Calculated electron affinity, ionisation energy and minimum direct gap of films with (100) faces

The following table holds the electron affinity, ionisation energy and minimum direct gap of 8 films with (100) faces. All values come from calculations with rev-vdW-DF2 in CP2K. A relaxation with r2SCAN precedes these calculations and fixes the structures.

```
crystal	crystal structure	film	electron affinity (eV)	ionisation energy (eV)	minimum direct gap (eV)
AlInTl2Se4(100)	I-42m	4.0 Å	4.665	5.729	1.064
ZrSe2(100)	Pca2_1	10.0 Å	3.558	4.426	0.989
Ag2HgSiTe4(100)	I-42m	12.6 Å	4.502	5.372	0.968
In3As2P(100)	I-4m2	8.5 Å	4.123	4.988	0.865
Al4GaSb5(100)	Imm2	8.7 Å	4.130	4.912	0.791
Sn4PbTe4Se(100)	I4/mmm	8.8 Å	4.098	4.573	0.530
SrAgSF(100)	P4/nmm	6.1 Å	3.313	3.812	0.500
BaMgSi(100)	P4/nmm	4.6 Å	2.001	2.256	0.442
```

Sorting by ionisation energy, we find that the electron affinity mostly rises along with it. A case that does not fit is the comparison of In3As2P(100) (ionisation energy 4.988 eV, electron affinity 4.123 eV) with Al4GaSb5(100) (ionisation energy 4.912 eV, electron affinity 4.130 eV), where the higher ionisation energy is accompanied by a smaller electron affinity. The largest value of the electron affinity belongs to AlInTl2Se4(100) (4.665 eV) and the smallest to BaMgSi(100) (2.001 eV).